### Results for crystals of space group Cm: volume per atom, effective electron mass and formation energy

This table holds calculated volume per atom, effective electron mass and formation energy for 8 crystals of space group Cm. The calculations used PBE+D3 and were run in CP2K.

| crystal | volume per atom (Å³) | electron mass (mₑ) | formation energy (eV/atom) |
|---|---|---|---|
| MgZn2Cd3O6 | 14.44 | 0.095 | −1.42 |
| AlGa6InAs6P2 | 23.36 | 0.035 | −0.38 |
| MgZn3Cd2O6 | 13.67 | 0.124 | −1.49 |
| LuGa3O6 | 12.05 | 0.258 | −2.27 |
| AlIn2AsP2 | 25.00 | 0.073 | −0.35 |
| Cd4B3SbO10 | 12.64 | 1.032 | −1.69 |
| Bi3SbTe3Se2S | 31.12 | 0.172 | −0.26 |
| Al4In8SbAsP10 | 24.97 | 0.084 | −0.34 |

- Bi3SbTe3Se2S and LuGa3O6 mark the two ends of the volume per atom range. The value is 31.12 Å³ for Bi3SbTe3Se2S and 12.05 Å³ for LuGa3O6.
- The formation energy and the volume per atom tend to increase together in this table.
- The tendency does not hold for Al4In8SbAsP10 and AlIn2AsP2. Here Al4In8SbAsP10 has the higher formation energy, −0.34 eV/atom against −0.35 eV/atom, but a smaller volume per atom, 24.97 Å³ against 25.00 Å³.
- The 4 crystals that contain oxygen have a mean volume per atom of 13.20 Å³. The others have a mean of 26.11 Å³.